## Volume per atom, minimum direct gap and density of crystals of two elements

Below are volume per atom, minimum direct gap and density of 8 crystals of two elements, calculated with PBE+D3(BJ) using the unnamed plane-wave code.

```
crystal    structure  volume per atom (Å³)  minimum direct gap (eV)  density (g/cm³)
SiO2       CdI2 type                   9.6                      6.4              3.5
MgH2       CdI2 type                  10.6                      4.8              1.4
GeS         GeS type                  21.4                      1.3              4.1
GaSe        P6_3/mmc                  24.6                      0.9              5.0
AgI        rock salt                  27.4                      2.5              7.1
Rb2O           P-3m1                  29.7                      0.9              3.5
CrI3       BiI3 type                  32.7                      1.2              5.5
Bi2Te3   tetradymite                  33.6                      0.3              7.9
```

Where the minimum direct gap is larger, the volume per atom is mostly smaller. One exception is CrI3. Its minimum direct gap is larger than that of GaSe (1.2 eV vs 0.9 eV), but its volume per atom is larger (32.7 Å³ vs 24.6 Å³). At 6.4 eV, the minimum direct gap of SiO2 is the largest here. The minimum direct gap of Bi2Te3, 0.3 eV, is the smallest.